# A table of change in volume per atom and density of states near the Fermi level for point defects in crystals that contain zirconium

Using VASP 6.6.1 with r2SCAN, the change in volume per atom and density of states near the Fermi level were calculated for 11 point defects in crystals that contain zirconium. The table below shows what came out.

```
crystal	crystal structure	defect	change in volume (%)	DOS within 0.4 eV of the Fermi level (states/eV per atom)
ZrHf3N4	P4/mmm	Mo-doped, cell of 32 atoms	-0.955	0.30
Zr3Ta2C5	R-3m	5% N	-0.390	0.26
ZrHfN2	R-3m	Pb-doped, cell of 28 atoms	3.326	0.27
ZrNbC2	R-3m	W-doped, cell of 28 atoms	-0.735	0.29
ZrTiCN	R3m	25% Sn	3.430	0.31
Zr6FeTe2	P-62m	Br-doped, cell of 27 atoms	-0.907	0.79
ZrMo2	cubic Laves	25% Nb	2.369	0.73
ZrHfTi2Si8	Cm	25% Ta	0.344	0.30
ZrAs	P6_3/mmc	25% P	-2.561	0.32
ZrAl3	I4/mmm	16.7% Ga	-0.426	0.25
ZrAg	R-3m	Hf-doped, cell of 32 atoms	-0.098	0.92
```

Of all the crystals in the table, Hf-doped ZrAg has the highest density of states near the Fermi level, at 0.92 states/eV per atom, and ZrAl3 with 16.7% Ga has the lowest density of states near the Fermi level, at 0.25 states/eV per atom. If we compare the change in volume per atom with the density of states near the Fermi level, no clear pattern appears. Knowing one of them here does not tell us much about the other.